# Table of Fermi velocity and density of states near the Fermi level for crystals of space group R3m

For 9 crystals of space group R3m, the Fermi velocity and density of states near the Fermi level were calculated with PBE in VASP. The results are listed in the table below. Before these calculations, the structures had been relaxed with a different method, PBEsol. Unlike the calculated properties, the mean atomic mass requires nothing beyond the formula.

| crystal | mean atomic mass (u) | mean Fermi velocity (×10⁵ m/s) | DOS within 0.2 eV of the Fermi level (states/eV per atom) |
|---|---|---|---|
| CoAgBr2 | 81.7 | 1.55 | 0.646 |
| ZnCoTe2 | 94.9 | 3.64 | 0.608 |
| HfMoSiC | 78.6 | 3.69 | 0.406 |
| BiS3 | 76.3 | 4.03 | 0.529 |
| BSbN2 | 40.1 | 4.97 | 0.228 |
| In2SbN | 91.4 | 4.99 | 0.379 |
| BiSe3 | 111.5 | 6.19 | 0.700 |
| NbGe2B | 62.2 | 6.65 | 0.324 |
| BiTe3 | 147.9 | 7.12 | 0.688 |

As a rule, a higher density of states near the Fermi level goes with a higher mean atomic mass, though not in every case. Compare BiS3 (density of states near the Fermi level 0.529 states/eV per atom, mean atomic mass 76.3 u) with In2SbN (density of states near the Fermi level 0.379 states/eV per atom, mean atomic mass 91.4 u). The density of states near the Fermi level is higher for BiS3, but the mean atomic mass is lower, contrary to the tendency.